Below, 6 crystals of four elements are listed together with their effective electron mass and band gap, which were obtained from PBE+D3 calculations in CP2K. The crystal structures had been relaxed with LDA before these calculations were made.

```
crystal            electron mass (mₑ)  band gap (eV)
Ge4SN4O (Cm)                     0.30           2.77
Cd6Te3SeS2 (Cm)                  0.08           0.61
AlGaIn2As4 (Pmm2)                0.04           0.42
AlGaIn2P4 (Pmm2)                 0.14           1.48
MgZn2CdO4 (Pm)                   0.17           0.75
Cd4PbSeS4 (I-4m2)                0.20           1.07
```

Where the effective electron mass is larger, the band gap is mostly larger too. One exception is given by MgZn2CdO4, whose effective electron mass (0.17 mₑ) is larger than that of AlGaIn2P4 (0.14 mₑ) while its band gap (0.75 eV) is smaller than that of AlGaIn2P4 (1.48 eV).